**Band gap, density and volume per atom of crystals of space group Pm-3m that contain sulfur**

This memo covers 9 crystals of space group Pm-3m that contain sulfur. Their band gap, density and volume per atom come from AM05 calculations run in SIESTA and are given in the table that follows. Unlike the other columns, the mean atomic mass needs no calculation, since the formula alone determines it.

| crystal | band gap (eV) | density (g/cm³) | mean atomic mass (u) | volume per atom (Å³) |
|---|---|---|---|---|
| Ag8SeS3 | 0.00 | 7.226 | 86.51 | 19.88 |
| Ca3SnS | 0.00 | 3.116 | 54.20 | 28.88 |
| BaCa3S4 | 2.03 | 3.121 | 48.23 | 25.66 |
| Zn4S3O | 0.00 | 5.416 | 46.71 | 14.32 |
| Mg4Se3S | 1.99 | 3.798 | 45.77 | 20.02 |
| Zn4SO3 | 1.08 | 6.286 | 42.70 | 11.28 |
| K8SeS3 | 2.44 | 1.928 | 40.66 | 35.03 |
| Na8SeS3 | 2.43 | 2.043 | 29.92 | 24.32 |
| Li8SeS3 | 3.10 | 1.960 | 19.22 | 16.28 |

The table shows an inverse tendency between mean atomic mass and band gap. A higher mean atomic mass mostly comes with a smaller band gap. BaCa3S4 and Zn4SO3 go against this tendency. The mean atomic mass of BaCa3S4 (48.23 u) is higher than that of Zn4SO3 (42.70 u), yet its band gap (2.03 eV) is larger than the band gap of Zn4SO3 (1.08 eV).